### Table of densities of states near the Fermi level for crystals that contain indium

Calculations with PBEsol, run in VASP, provide the densities of states near the Fermi level of the 16 crystals that contain indium below. The geometries rest on a prior relaxation with PBE, a different method from the one used for the values. The formula of each crystal fixes its mean atomic mass, so this column is not a calculated result.

```
crystal,mean atomic mass (u),DOS within 0.2 eV of the Fermi level (states/eV per atom)
LiInO (P4/mmm),46,0.163
Y2Al5In (I4/mmm),53,0.370
Al2InBAs4 (P3m1),60,0.058
Al3In3Ni4 (P2/m),66,0.317
In2PN (P3m1),69,0.128
In3AsPN (P3m1),77,0.128
In2BAs3 (P3m1),78,0.070
In2BSb2P (P3m1),86,0.146
InCu (P4/mmm),89,0.367
Ga2In2Sb3N (R3m),94,0.273
GaInSb2 (C2/m),107,0.419
Y2InSn5 (I4/mmm),111,0.505
In2AgSn (P4/mmm),114,0.442
InTe (rock salt),121,0.498
ZrInAuPd (P4mm),127,0.455
In2AuSn2 (C2/m),133,0.439
```

Crystals with a higher density of states near the Fermi level tend to have a higher mean atomic mass as well, though not in every case. Against the trend, the mean atomic mass of Y2Al5In is lower than that of In2BAs3, 53 u against 78 u, although its density of states near the Fermi level is higher, 0.370 states/eV per atom against 0.070 states/eV per atom.